Calculations with PBE0@PBE in GPAW 26.7.0 gave the minimum direct gaps of 17 crystals that contain phosphorus. These values are collected in the table. The structures used here come from an earlier relaxation with PBEsol. The column of mean atomic mass is not output of the calculations. It is taken from the formula.

| crystal | structure | minimum direct gap (eV) | mean atomic mass (u) |
|---|---|---|---|
| Ga3SbP2 | I-4m2 | 1.9 | 65 |
| P3N5 | Imm2 | 5.5 | 20 |
| NaPCO | R3m | 4.9 | 20 |
| Ga3As2P | P6_3mc | 2.2 | 65 |
| BaMg2P2 | P-3m1 | 3.2 | 50 |
| SrLi4P2 | R-3m | 3.2 | 25 |
| Al2Ga3InP6 | P-4m2 | 2.8 | 47 |
| BPO4 | P1 | 8.6 | 18 |
| Cd2PI | P3m1 | 1.5 | 96 |
| GaAlP2 | Pmn2_1 | 2.9 | 40 |
| Ga2AsP | R3m | 2.5 | 61 |
| Al2GaAsP2 | Imm2 | 2.9 | 43 |
| Al2GaP3 | I-4m2 | 3.2 | 36 |
| Li5PS4Cl2 | Amm2 | 4.7 | 22 |
| GaPO4 | I-4 | 7.8 | 27 |
| Ga3AsP2 | P-4m2 | 2.7 | 58 |
| Ga2AsP | P3m1 | 2.3 | 61 |

For BPO4, the minimum direct gap is 8.6 eV. No other crystal here reaches that. At the other end stands Cd2PI, with 1.5 eV. Where the minimum direct gap is larger, the mean atomic mass is mostly lower. BaMg2P2 and GaAlP2 break the tendency. With 3.2 eV, the minimum direct gap of BaMg2P2 is larger than the 2.9 eV of GaAlP2. Its mean atomic mass, 50 u, is higher than the 40 u of GaAlP2.